### Table of Grüneisen parameter, elastic constant C11, shear modulus and transverse speed of sound for crystals of three elements

Below you'll find 16 crystals of three elements with their Grüneisen parameter, elastic constant C11, shear modulus and transverse speed of sound. These are calculated values. The method was PET-OMAD-S, run in UPET.

```
crystal                Grüneisen parameter at 300 K  C11 (GPa)  shear modulus (GPa)  transverse speed of sound (km/s)
TaNbMo2 (P4/mmm)                                1.8      319.4                54.89                               2.2
Ti3InC (Pm-3m)                                  1.4      283.4                79.05                               3.6
YTaO4 (I4_1/amd)                                0.8      243.1                41.57                               2.5
Sc3SnB (Pm-3m)                                  1.1      198.2                68.47                               3.9
Y3SnC (Pm-3m)                                   1.3      190.0                66.01                               3.4
SrPd2Si2 (I4/mmm)                               1.9      153.2                44.62                               2.6
MgScAu2 (Heusler)                               2.2      132.0                38.47                               1.9
AlCuS2 (I-42d)                                  0.8      113.2                32.94                               3.0
Sr2NCl (R-3m)                                   1.6       97.7                30.72                               2.7
In2AsP (P3m1)                                   0.7       96.3                26.98                               2.3
Li2InRh (F-43m)                                 1.4       92.0                25.35                               2.0
Li2AlPd (F-43m)                                 1.5       91.6                30.48                               2.6
GaAlSb2 (P3m1)                                  0.5       85.1                26.31                               2.3
LiCdAs (half-Heusler)                           1.5       78.6                27.99                               2.3
InCuTe2 (I-42d)                                 0.8       62.6                18.19                               1.7
Ag2HgI4 (P-42m)                                 0.4       15.8                 4.95                               0.9
```

- Crystals with a higher shear modulus mostly have a higher elastic constant C11 as well. It is a tendency, not a strict rule.
- Against this, LiCdAs has a higher shear modulus than Li2InRh (27.99 GPa against 25.35 GPa). Its elastic constant C11, 78.6 GPa, is lower than that of Li2InRh, 92.0 GPa.
- Sc3SnB and TaNbMo2 form a further exception. Sc3SnB has 68.47 GPa for its shear modulus and TaNbMo2 has 54.89 GPa, so the shear modulus of Sc3SnB is higher. Even so, Sc3SnB has an elastic constant C11 of 198.2 GPa, which is lower than the 319.4 GPa of TaNbMo2.